## Volume per atom, maximum atomic spin moment and density for a set of crystals of three elements

Listed below are 10 crystals of three elements with their volume per atom, maximum atomic spin moment and density. The values were calculated in the unnamed plane-wave code at the PBEsol level.

```json
[
  {"crystal": "HfFePd6", "structure": "P4/mmm", "volume per atom (Å³)": 14.789, "max. spin moment of an atom (μB)": 3.40, "density (g/cm³)": 12.3},
  {"crystal": "VPbO2", "structure": "R-3m", "volume per atom (Å³)": 14.216, "max. spin moment of an atom (μB)": 1.48, "density (g/cm³)": 8.5},
  {"crystal": "CrPd3Rh5", "structure": "Imm2", "volume per atom (Å³)": 13.598, "max. spin moment of an atom (μB)": 1.05, "density (g/cm³)": 12.0},
  {"crystal": "CaCo2P2", "structure": "I4/mmm", "volume per atom (Å³)": 13.580, "max. spin moment of an atom (μB)": 0.52, "density (g/cm³)": 5.4},
  {"crystal": "VCo2Ge2", "structure": "I4/mmm", "volume per atom (Å³)": 13.174, "max. spin moment of an atom (μB)": 0.68, "density (g/cm³)": 7.9},
  {"crystal": "Fe4CoPd5", "structure": "P4/mmm", "volume per atom (Å³)": 13.096, "max. spin moment of an atom (μB)": 2.91, "density (g/cm³)": 10.3},
  {"crystal": "GaCuO2", "structure": "P3m1", "volume per atom (Å³)": 11.856, "max. spin moment of an atom (μB)": 0.07, "density (g/cm³)": 5.8},
  {"crystal": "MnFeNi6", "structure": "Cmmm", "volume per atom (Å³)": 10.723, "max. spin moment of an atom (μB)": 3.12, "density (g/cm³)": 9.0},
  {"crystal": "MgCr2O4", "structure": "I4_1/amd", "volume per atom (Å³)": 10.169, "max. spin moment of an atom (μB)": 2.30, "density (g/cm³)": 4.5},
  {"crystal": "Cr2FeO4", "structure": "spinel", "volume per atom (Å³)": 10.100, "max. spin moment of an atom (μB)": 3.01, "density (g/cm³)": 5.3}
]
```

The density tended to follow the volume per atom. Crystals whose volume per atom was larger generally showed a higher density. CaCo2P2 and MnFeNi6 went against this. With a volume per atom of 13.580 Å³, CaCo2P2 exceeded MnFeNi6, at 10.723 Å³, yet the density of CaCo2P2 was 5.4 g/cm³ and thus lower than the 9.0 g/cm³ of MnFeNi6.

For density, the mean atomic mass in u was divided by the volume per atom in Å³. The result was multiplied by 1.6605 to express it in g/cm³. A pair with nearly equal volume per atom was CrPd3Rh5, at 13.598 Å³, and CaCo2P2, at 13.580 Å³. The density was 12.0 g/cm³ for the first and 5.4 g/cm³ for the second. The calculated density was highest for HfFePd6 (12.3 g/cm³) and lowest for MgCr2O4 (4.5 g/cm³). The 3 crystals that contain palladium had a mean density of 11.5 g/cm³, the others one of 6.6 g/cm³.